Listed here are 8 crystals of four elements with their density of states near the Fermi level, formation energy and mean nearest-neighbour distance. The values come from calculations with PBEsol, run in VASP 6.6.1. The column of mean atomic masses is taken from the formulas and not from the calculations.

| crystal | mean atomic mass (u) | DOS within 0.2 eV of the Fermi level (states/eV per atom) | formation energy (eV/atom) | mean nearest-neighbour distance (Å) |
|---|---|---|---|---|
| CaMnCoP2 (I-4m2) | 43 | 0.43 | -0.9448 | 2.36 |
| AlGaInP3 (I4mm) | 51 | 0.30 | -0.1286 | 2.43 |
| HfVMo2N4 (Pmm2) | 60 | 0.32 | -1.0212 | 2.11 |
| CrNiBi2O6 (P4mm) | 62 | 0.39 | -1.3218 | 1.98 |
| Zr2HfTiSi4 (Pm) | 65 | 0.27 | -0.9334 | 2.55 |
| AlAgTeS (R3m) | 74 | 0.22 | -0.3667 | 2.64 |
| Hf3Ga2PC4 (R3m) | 75 | 0.23 | -0.2161 | 2.24 |
| Co3Pd3PtW (P-4m2) | 109 | 0.86 | 0.0029 | 2.58 |

Between CrNiBi2O6, at -1.3218 eV/atom, and Co3Pd3PtW, at 0.0029 eV/atom, lie all other formation energies of the table. Crystals with a higher formation energy tend to have a larger mean nearest-neighbour distance as well.

Compared with AlAgTeS, AlGaInP3 has a higher formation energy, -0.1286 eV/atom against -0.3667 eV/atom. Even so, its mean nearest-neighbour distance of 2.43 Å is smaller than that of AlAgTeS, 2.64 Å. Another exception is formed by Hf3Ga2PC4 and Zr2HfTiSi4, since Hf3Ga2PC4 combines the higher formation energy (-0.2161 eV/atom, versus -0.9334 eV/atom for Zr2HfTiSi4) with a mean nearest-neighbour distance that is smaller (2.24 Å, versus 2.55 Å).